For 14 crystals of space group P4/mmm, the net spin moments per atom were calculated with WC in FLEUR and collected in the table below. The crystal structures had been relaxed beforehand with PBEsol. The mean atomic mass was not a calculated result. It followed directly from the chemical formula.

| crystal | net moment per atom (μB) | mean atomic mass (u) |
|---|---|---|
| EuBi3 | 0.0 | 194.72 |
| Mn5CdTe | 0.0 | 73.53 |
| TiMoTe4 | 0.4 | 109.04 |
| CoNi6Pt | 0.7 | 75.77 |
| Mn6ZnSnC2 | 0.8 | 53.77 |
| Mn6ZnAlC2 | 0.9 | 44.60 |
| Mn2Ni9Pt | 0.9 | 69.43 |
| Co7Ru | 1.2 | 64.20 |
| Fe2CoNi4Pd | 1.3 | 63.98 |
| FeCoNiPt | 1.4 | 92.14 |
| FeCoNi2 | 1.4 | 58.04 |
| Fe3NiPt2 | 1.7 | 102.73 |
| GdPtSn2 | 1.7 | 147.44 |
| LiGdAg2 | 1.8 | 94.98 |

The 4 crystals that contain iron had a mean net spin moment per atom of 1.4 μB, the others a mean of 0.8 μB. Sorting the crystals by mean atomic mass left their values of net spin moment per atom without any clear pattern.